For 15 crystals that contain oxygen, the minimum direct gaps were calculated with GPAW 26.7.0 at the PBE+D3(BJ) level. The results are given in the table. Structural relaxation had been performed with PBE before the calculations reported here. The mean atomic mass is not a result of the calculations but follows directly from the chemical formula.

```
crystal,structure,mean atomic mass (u),minimum direct gap (eV)
NaNO3,R-3c,17.0,3.3
AlGaN2O8,C2,21.1,4.3
Ca3SiO5,R3m,25.4,3.3
ZnAl4CdO8,F-43m,29.6,3.1
MgZnO2,Pm,30.4,1.9
LiCdPO4,I-4,30.6,3.8
MgGa2O4,spinel,32.5,3.1
GeO2,rutile,34.9,1.1
Ga2O3,R-3c,37.5,2.6
ZnAlInO4,Imma,38.7,2.0
ZnTeO4,Pnma,42.8,1.1
SnO2,Fd-3m,50.2,1.1
ZnCdSnO4,Pmma,51.5,0.5
TeO2,P2_12_12_1,53.2,3.1
BaPbO3,Imma,78.5,0.3
```

A tendency is observed for the minimum direct gap to be smaller where the mean atomic mass is higher. Not every pair fits. For TeO2 the mean atomic mass is 53.2 u and the minimum direct gap is 3.1 eV. For GeO2 they are 34.9 u and 1.1 eV. The minimum direct gap of TeO2 is larger, although its mean atomic mass is higher. Of all entries, AlGaN2O8 has the largest minimum direct gap and BaPbO3 the smallest, with 4.3 eV and 0.3 eV respectively. Averaged over the 3 crystals that contain gallium, the minimum direct gap is 3.3 eV. For the remaining crystals, the average is 2.0 eV. The mean atomic mass of MgZnO2, 30.4 u, is close to that of LiCdPO4, 30.6 u. The minimum direct gap, however, is 1.9 eV for MgZnO2 and 3.8 eV for LiCdPO4.